**Computed values for crystals of four elements: mean nearest-neighbour distance, formation energy, effective electron mass and minimum direct gap**

This table gives 13 crystals of four elements and their mean nearest-neighbour distance, formation energy, effective electron mass and minimum direct gap. All values come from rSCAN calculations run in VASP 6.6.1. The calculations say nothing about whether every crystal here can be made. Some have so far been described only on paper.

```
crystal    structure  mean nearest-neighbour distance (Å)  formation energy (eV/atom)  electron mass (mₑ)  minimum direct gap (eV)
Na2MgC2O6        R-3                               1.5454                      -2.088                1.22                    5.314
MgZnTe2O8         P2                               1.9135                      -1.597                0.32                    2.220
KAlGeO4         P31c                               1.9144                      -2.494                0.47                    4.428
KAlSnO4         P31c                               1.9310                      -2.336                0.47                    3.336
TaAlGe2O6     P4/mmm                               2.0091                      -2.140                0.27                    1.564
BaSrTi2O6        R3m                               2.0747                      -3.457                0.79                    2.411
LiRePb2O6      Fm-3m                               2.0871                      -1.642                0.73                    1.699
ZrSnPb2O6       P4mm                               2.1285                      -2.237                0.35                    3.013
Ba2ScNbO6       Pmm2                               2.1468                      -3.421                0.96                    1.696
ZrHfSe2O2       Pmm2                               2.2292                      -2.479                0.28                    1.044
YSc3In2N6       Amm2                               2.2500                      -1.367                0.42                    1.284
BeCd2Te2S      I-4m2                               2.5288                      -0.557                0.16                    1.341
CsPbBrCl2     P4/mmm                               3.0889                      -1.683                0.23                    2.073
```

CsPbBrCl2 has the largest mean nearest-neighbour distance in the table (3.0889 Å). The smallest belongs to Na2MgC2O6 (1.5454 Å). Most crystals with a larger minimum direct gap show a smaller mean nearest-neighbour distance. ZrSnPb2O6 and TaAlGe2O6 are an exception. ZrSnPb2O6 has the larger minimum direct gap (3.013 eV against 1.564 eV). Yet its mean nearest-neighbour distance is larger, at 2.1285 Å against 2.0091 Å.